# Films that contain nitrogen: calculated electron affinity, band gap and ionisation energy

In this example we computed the electron affinity, band gap and ionisation energy of 6 films that contain nitrogen. Every calculation used SCAN+rVV10 and was run in VASP. As a first step, done beforehand, the crystal structures had been relaxed with HSE06.

| crystal | crystal structure | film | electron affinity (eV) | band gap (eV) | ionisation energy (eV) |
|---|---|---|---|---|---|
| CdSiN2(010) | Pna2_1 | 16.7 Å | 4.0 | 1.8 | 5.787 |
| TaZn2N3(100) | Cmc2_1 | 4.9 Å | 3.2 | 2.3 | 5.565 |
| MgCN2(11-20) | P6_3/mmc | 8.1 Å | 1.8 | 3.6 | 5.393 |
| AlBN2(11-20) | R3m | 8.5 Å | 2.3 | 2.9 | 5.250 |
| ZrZnN2(11-20) | P3m1 | 9.8 Å | 2.0 | 2.5 | 4.567 |
| Mg3BN3(110) | P4/mmm | 6.5 Å | 3.1 | 1.0 | 4.059 |

The largest band gap in the table belonged to MgCN2(11-20), with 3.6 eV, and the smallest to Mg3BN3(110), with 1.0 eV. When we sorted the crystals by electron affinity, the band gap mostly went the other way: where the electron affinity was larger, the band gap was usually smaller. The trend did not hold for every pair. CdSiN2(010) had the larger electron affinity (4.0 eV against 3.1 eV), yet its band gap (1.8 eV) was larger than that of Mg3BN3(110) (1.0 eV).